## Crystals of space group P4/mmm, calculated mean nearest-neighbour distance, density and formation energy

Each row gives mean nearest-neighbour distance, density and formation energy for one of 11 crystals of space group P4/mmm. The numbers were calculated with PET-OMat-S, using UPET.

```
crystal	mean nearest-neighbour distance (Å)	density (g/cm³)	formation energy (eV/atom)
Y2Sc5GaN8	2.238	4.958	-1.6016
LaY2BiSe4	2.979	6.596	-1.3259
YScAl2N4	2.153	4.499	-1.2327
AlInPt5	2.616	15.892	-0.4840
Al3Ni5Ge2	2.518	6.965	-0.4177
Ti2MnCo	2.563	6.646	-0.4110
MnRh	2.601	10.503	-0.0767
Fe4CoNi5	2.490	8.598	-0.0482
FeNi3	2.483	8.781	-0.0358
Mn2Co5Ni	2.475	8.896	0.0464
NiAu	2.663	14.897	0.0849
```

Where the density is higher, the formation energy is usually higher too. AlInPt5 and Fe4CoNi5 go against this tendency. AlInPt5 has the higher density (15.892 g/cm³ against 8.598 g/cm³), but its formation energy is lower (−0.4840 eV/atom against −0.0482 eV/atom).

Calculations of this kind do not show whether all of these crystals can be made. Some of them exist only on paper.